## Table of distance to the site's neighbours, substitution energy and change in volume per atom for silver-doped crystals that contain silicon

The table lists the calculated distance to the site's neighbours, substitution energy and change in volume per atom of 12 silver-doped crystals that contain silicon, obtained with PET-OMat-S in UPET.

| crystal | crystal structure | defect | mean distance to neighbours (Å) | substitution energy (eV) | change in volume (%) |
|---|---|---|---|---|---|
| NiCuSi | half-Heusler | Ag-doped, cell of 24 atoms | 2.4482 | 0.8 | 2.059 |
| ScAuSi | P-6m2 | Ag-doped, cell of 24 atoms | 2.5427 | 0.9 | 0.133 |
| Pd2Si | P-62m | Ag-doped, cell of 27 atoms | 2.5608 | 1.5 | 0.624 |
| Pt2Si | I4/mmm | Ag-doped, cell of 24 atoms | 2.7471 | 1.6 | 0.839 |
| TiReSi | P-62m | Ag-doped, cell of 27 atoms | 2.5165 | 1.8 | 1.022 |
| PdSi | Pnma | Ag-doped, cell of 32 atoms | 2.7317 | 1.9 | 0.850 |
| BaPtSi3 | I4mm | Ag-doped, cell of 25 atoms | 2.6345 | 2.1 | 1.375 |
| CoNi3Si8 | Cmmm | Ag-doped, cell of 24 atoms | 2.5080 | 3.2 | 4.171 |
| Zn2SiSnO6 | R3 | Ag-doped, cell of 40 atoms | 2.1888 | 3.4 | 2.765 |
| CoNiSi4 | R-3m | Ag-doped, cell of 24 atoms | 2.5028 | 3.4 | 4.620 |
| SiGe3O8 | Cmmm | Ag-doped, cell of 48 atoms | 2.0377 | 9.8 | 3.416 |
| SiO2 | P4_2/mnm | Ag-doped, cell of 24 atoms | 2.0006 | 10.4 | 6.386 |

In most cases the distance to the site's neighbours is smaller where the change in volume per atom is larger. Ag-doped PdSi departs from this: its change in volume per atom is larger than that of Ag-doped ScAuSi (0.850 % against 0.133 %), yet its distance to the site's neighbours is larger (2.7317 Å against 2.5427 Å). Crystals that contain oxygen, 3 in number, average a distance to the site's neighbours of 2.0757 Å, the others 2.5769 Å.